# Calculated formation energy and static permittivity of crystals that contain oxygen

Calculations with LDA in VASP 6.6.1 give the formation energy and static permittivity of the 9 crystals that contain oxygen collected in the table.

| crystal | structure | formation energy (eV/atom) | static relative permittivity |
|---|---|---|---|
| GeO2 | Fd-3m | -1.786 | 6 |
| K2CdSe2O6 | R-3m | -1.552 | 9 |
| Li2TeO3 | Cc | -1.857 | 10 |
| In2O3 | R-3c | -1.928 | 12 |
| Ga2O3 | R-3c | -2.248 | 14 |
| ZrGe3O8 | P2/m | -2.464 | 17 |
| YAlO3 | R-3c | -3.784 | 40 |
| ZrHfO4 | Pmmn | -3.929 | 43 |
| NaTaO3 | P4/mbm | -2.991 | 217 |

Of all the crystals listed, NaTaO3 has the highest static permittivity (217) and GeO2 the lowest (6). On the whole, the formation energy is lower where the static permittivity is higher, though the tendency is not without exceptions. Compare K2CdSe2O6 with GeO2. The static permittivity of K2CdSe2O6 is 9, that of GeO2 6, and yet the formation energy of K2CdSe2O6 (-1.552 eV/atom) is higher than that of GeO2 (-1.786 eV/atom).